Computed volume per atom and net spin moment per atom outside the frozen 4f shells for crystals that contain samarium

We calculated the volume per atom and net spin moment per atom outside the frozen 4f shells of 9 crystals that contain samarium with PBE+U in VASP and list the results below.

<table>
<tr><th>crystal</th><th>structure</th><th>volume per atom (Å³)</th><th>net moment per atom, without frozen 4f (μB)</th></tr>
<tr><td>SmGdSe3</td><td>Pnma</td><td>25.9</td><td>1.4</td></tr>
<tr><td>Ba2Sm2Fe4O11</td><td>Cmmm</td><td>13.0</td><td>0.0</td></tr>
<tr><td>SrSm3Ni2O8</td><td>Amm2</td><td>12.7</td><td>0.2</td></tr>
<tr><td>Sm2NiRuO6</td><td>P2_1/c</td><td>12.0</td><td>0.0</td></tr>
<tr><td>SmV2BiO8</td><td>I-4m2</td><td>14.7</td><td>0.0</td></tr>
<tr><td>Sm2MnRhO6</td><td>P2_1/c</td><td>12.1</td><td>0.4</td></tr>
<tr><td>Ba3SmV2O8</td><td>Amm2</td><td>14.9</td><td>0.2</td></tr>
<tr><td>Sr2SmFeO5</td><td>Cmc2_1</td><td>16.6</td><td>0.6</td></tr>
<tr><td>SmEuAl2</td><td>Pbcm</td><td>26.1</td><td>1.8</td></tr>
</table>

No crystal in the table exceeds SmEuAl2 in volume per atom, at 26.1 Å³, and none falls below Sm2NiRuO6, at 12.0 Å³. Ordered by volume per atom, the crystals fall roughly into the same order of net spin moment per atom outside the frozen 4f shells. The trend does not hold for SmV2BiO8 relative to Sm2MnRhO6. The volume per atom is larger for SmV2BiO8 (14.7 Å³) than for Sm2MnRhO6 (12.1 Å³), while the net spin moment per atom outside the frozen 4f shells is smaller for SmV2BiO8 (0.0 μB) than for Sm2MnRhO6 (0.4 μB).